Results for crystals that contain arsenic: shear modulus and transverse speed of sound

This table covers 13 crystals that contain arsenic. For each of them it gives the shear modulus and transverse speed of sound. The values come from PET-OMAD-S calculations run in UPET.

```
crystal,shear modulus (GPa),transverse speed of sound (km/s)
K3Cu3As2 (R-3m),13.59,1.8
In2SbAs (P-4m2),21.59,2.0
MgSiAs2 (I-42d),23.32,2.5
In3As2P (P3m1),26.76,2.2
AlGa2In3As6 (C222),29.07,2.4
AlIn5AsP5 (P1),30.31,2.6
Al3InAs4 (R3m),31.70,2.7
In6AsPN4 (P3m1),31.85,2.3
Al2InAsP2 (P3m1),33.76,3.0
ScTaCd2As2 (F222),36.95,2.0
Al5As2P3 (I-4m2),39.86,3.7
In2B2SbAs2P (C2),46.93,2.9
AlB2As3 (I-4m2),62.06,3.7
```

The shear modulus ranges from 13.59 GPa for K3Cu3As2 to 62.06 GPa for AlB2As3. In most pairs of crystals, the one with the higher transverse speed of sound also has the higher shear modulus. MgSiAs2 does not fit this pattern when set beside ScTaCd2As2. Its transverse speed of sound is higher, 2.5 km/s against 2.0 km/s. Its shear modulus is lower, 23.32 GPa against 36.95 GPa.